Using GPAW 26.7.0 with LDA, we calculated the ionisation energy, minimum direct gap and electron affinity of 20 films that contain tellurium. Here are the numbers. The crystal structures used here had been relaxed beforehand with PBE.

\begin{tabular}{lrrrrr}
\hline
crystal & crystal structure & film & ionisation energy (eV) & minimum direct gap (eV) & electron affinity (eV) \\
\hline
CdHgTeS(11-20) & – & 8 Å, Te at the surface & 5.0 & 0.67 & 4.371 \\
CdTe(110) & zinc blende & 11.7 Å & 5.5 & 1.06 & 4.426 \\
Cd2HgTe3(100) & I-4m2 & 9.4 Å & 5.4 & 0.97 & 4.401 \\
MgCdTe2(11-20) & R3m & 4.6 Å & 5.9 & 2.41 & 3.480 \\
Ge3TeSeS(010) & Cm & 4.0 Å & 5.1 & 1.23 & 4.043 \\
InTe(101) & I4/mcm & 8.3 Å & 4.6 & 0.81 & 4.136 \\
CdPbTe2(100) & Pmn2\_1 & 9.1 Å & 5.2 & 0.86 & 4.456 \\
Zn2Hg3Te4Se(010) & Cm & 6.7 Å & 5.3 & 0.96 & 4.373 \\
Te5Se(100) & C2 & 17.5 Å & 5.1 & 0.56 & 4.777 \\
MgTe(11-20) & wurtzite & 11.5 Å & 6.0 & 2.44 & 3.608 \\
Cd3TeSeS(010) & Cm & 8.8 Å & 5.9 & 1.28 & 4.592 \\
Pb2TeSe(11-20) & R-3m & 4.5 Å & 4.9 & 1.36 & 3.626 \\
MgCd2Te2Se(11-20) & P3m1 & 4.5 Å & 5.9 & 2.13 & 3.777 \\
ZnCd2Te3(11-20) & P3m1 & 9.2 Å & 5.5 & 1.37 & 4.141 \\
YTeF(100) & P4/nmm & 12.2 Å & 4.8 & 0.93 & 3.918 \\
Na2Te(110) & antifluorite & 15.5 Å & 4.9 & 1.93 & 3.004 \\
ZnCdHgTe3(010) & Imm2 & 6.9 Å & 5.3 & 1.05 & 4.296 \\
Cd3Te2S(100) & I-4m2 & 9.1 Å & 5.6 & 1.06 & 4.522 \\
HgZnTe2(11-20) & R3m & 11.3 Å & 5.3 & 0.73 & 4.578 \\
ZnTe(11-20) & wurtzite & 4.4 Å & 5.8 & 2.82 & 2.994 \\
\hline
\end{tabular}

For the minimum direct gap, the range runs from 0.56 eV for Te5Se(100) up to 2.82 eV for ZnTe(11-20). The minimum direct gap and the electron affinity mostly move in opposite directions here. A crystal with a larger minimum direct gap usually has a smaller electron affinity. For Cd3TeSeS(010) against InTe(101) it works the other way: the larger minimum direct gap belongs to Cd3TeSeS(010) (1.28 eV against 0.81 eV), but the electron affinity of Cd3TeSeS(010) is larger (4.592 eV against 4.136 eV). The mean minimum direct gap is 2.33 eV for the group of 3 crystals that contain magnesium, against 1.16 eV outside that group.